### Calculated distance to the site's neighbours, change in volume per atom and substitution energy of point defects in crystals that contain antimony

Calculations with PET-OMAD-S in UPET gave the distance to the site's neighbours, change in volume per atom and substitution energy listed here for 17 point defects in crystals that contain antimony.

| crystal | crystal structure | defect | mean distance to neighbours (Å) | change in volume (%) | substitution energy (eV) |
|---|---|---|---|---|---|
| AlB2Sb2As | P3m1 | Ge-doped, cell of 24 atoms | 2.05 | 0.0 | 1.15 |
| PdSbS | P2_13 | Ge-doped, cell of 24 atoms | 2.50 | -1.7 | -0.15 |
| ScPd6Sb | P4/mmm | Ge-doped, cell of 32 atoms | 2.76 | -1.1 | 0.16 |
| ScPtSb | half-Heusler | Ca-doped, cell of 48 atoms | 2.86 | 0.7 | 0.75 |
| In2SbAs | P-4m2 | Sn-doped, cell of 32 atoms | 2.74 | 0.3 | 0.30 |
| Al4Sb3As | P-43m | Ge-doped, cell of 32 atoms | 2.46 | -1.1 | 0.67 |
| In2SbP | R3m | As-doped, cell of 28 atoms | 2.68 | 0.8 | -0.12 |
| AlIn2Sb2As | Imm2 | Zn-doped, −4.5% biaxial strain in the (001) plane, cell of 30 atoms | 2.55 | 0.0 | 0.41 |
| Al3In4Sb7 | Cm | Sn-doped, cell of 42 atoms | 2.75 | 0.1 | 0.72 |
| CuSbS2 | Pnma | Ag-doped, cell of 32 atoms | 2.53 | -1.0 | 1.09 |
| GaSb | wurtzite | Zn-doped, cell of 36 atoms | 2.60 | -0.3 | 0.35 |
| Cu3SbSe4 | I-42m | Hf-doped, cell of 32 atoms | 2.53 | -0.7 | -2.46 |
| NiSb | NiAs type | Sn-doped, cell of 32 atoms | 2.61 | -0.1 | -0.08 |
| Tl2BiSbTe4 | P-1 | Zn-doped, cell of 32 atoms | 3.14 | -0.1 | 0.79 |
| Ga2InBi2Sb | P3m1 | Pb-doped, cell of 24 atoms | 3.00 | 2.7 | 0.35 |
| GaInSb2 | Cm | Zn-doped, cell of 24 atoms | 2.62 | -2.1 | 0.27 |
| K2NbSbO6 | Pmm2 | Sr-doped, cell of 40 atoms | 2.76 | 0.9 | -2.90 |

At 1.15 eV, the substitution energy of Ge-doped AlB2Sb2As is the highest in the table. The lowest is that of Sr-doped K2NbSbO6, at -2.90 eV. Here the change in volume per atom shows no consistent relation to the substitution energy.